This exercise uses calculated data for 14 crystals of the CsCl type. The table gives density and volume per atom, obtained with BLYP+D3(BJ) in VASP. One column is not a calculated result. The mean atomic mass follows from the formula of each crystal.

| crystal | density (g/cm³) | volume per atom (Å³) | mean atomic mass (u) |
|---|---|---|---|
| PbTe | 8.19 | 33.93 | 167.40 |
| TaTe | 13.21 | 19.40 | 154.27 |
| PbSe | 8.96 | 26.51 | 143.09 |
| LaIn | 7.07 | 29.80 | 126.86 |
| SnTe | 7.09 | 28.85 | 123.16 |
| InPd | 10.51 | 17.48 | 110.62 |
| CuPd | 10.78 | 13.09 | 84.98 |
| TiCo | 7.14 | 12.41 | 53.40 |
| AlCu | 6.10 | 12.33 | 45.26 |
| AlNi | 6.23 | 11.42 | 42.84 |
| AlFe | 6.08 | 11.31 | 41.41 |
| NaCl | 2.47 | 19.62 | 29.22 |
| ClO | 3.21 | 13.31 | 25.72 |
| MgB | 2.60 | 11.23 | 17.56 |

There is a general trend between the volume per atom and the mean atomic mass. It is not strict, but a larger volume per atom mostly means a higher mean atomic mass. An exception to the trend: NaCl has a larger volume per atom than CuPd (19.62 Å³ against 13.09 Å³), but a lower mean atomic mass (29.22 u against 84.98 u).

The largest volume per atom in the table belongs to PbTe, at 33.93 Å³. The smallest belongs to MgB, at 11.23 Å³. Take TaTe (volume per atom 19.40 Å³) and NaCl (volume per atom 19.62 Å³). These values are close. The mean atomic masses, 154.27 u and 29.22 u, are not.